# Crystals of two elements: densities of states near the Fermi level

Below are densities of states near the Fermi level of 9 crystals of two elements. The values come from LDA calculations run in FLEUR MaX-R8.1. Before this step, each structure was relaxed with PBEsol. The mass column is derived from the formula alone.

```
crystal              DOS within 0.2 eV of the Fermi level (states/eV per atom)  mean atomic mass (u)
HfB2 (P6/mmm)                                                            0.102                  66.7
CoTe2 (Pnnm)                                                             0.838                 104.7
ReW4 (R-3m)                                                              0.666                 184.3
Pt7Rh (P4/mmm)                                                           1.068                 183.6
Zn3Pd (P-6m2)                                                            0.322                  75.6
Ti3Sb (Pm-3n)                                                            1.658                  66.3
InBi (P4/nmm)                                                            0.295                 161.9
PtRu5 (P-6m2)                                                            0.904                 116.7
BaRh2 (cubic Laves)                                                      1.299                 114.4
```

At the top of the density of states near the Fermi level range is Ti3Sb with 1.658 states/eV per atom. At the bottom is HfB2 with 0.102 states/eV per atom. In this set, density of states near the Fermi level does not follow mean atomic mass in any clear way. HfB2 and Ti3Sb have nearly the same mean atomic mass (66.7 u, 66.3 u) but clearly different density of states near the Fermi level (0.102 states/eV per atom, 1.658 states/eV per atom).